The minimum direct gaps shown below were not measured but calculated, with PBEsol in SIESTA, for 11 crystals that contain titanium. For these calculations we started from crystal structures that had been relaxed with LDA. One column needs no calculation at all: the mean atomic mass comes straight from the formula of each crystal. Keep in mind that this kind of calculation does not show whether all of these crystals can be made. Some of them are known only from theory.

```
crystal	structure	minimum direct gap (eV)	mean atomic mass (u)
TiSi2O6	C222	4.3	22.23
TiO2	P4_2/mnm	1.8	26.62
ZrTiO4	Pc	3.0	33.85
SrCaZrTiO6	I-4	2.9	36.28
SrCaTi4Sn2O12	I4/mmm	1.4	37.43
HfTiGeO6	P3m1	1.6	43.89
BaTiO3	Amm2	2.3	46.64
SrZrTiPbO6	I-4	2.6	52.99
SrTiSnPbO6	I-4	2.8	55.74
SrHfTiPbO6	I-4	2.7	61.72
HfTiPb2O6	P4mm	2.7	73.68
```

If we sort the table by minimum direct gap, TiSi2O6 comes out on top with 4.3 eV, and SrCaTi4Sn2O12 sits at the bottom with 1.4 eV. For these crystals, the mean atomic mass varies without any clear link to the minimum direct gap.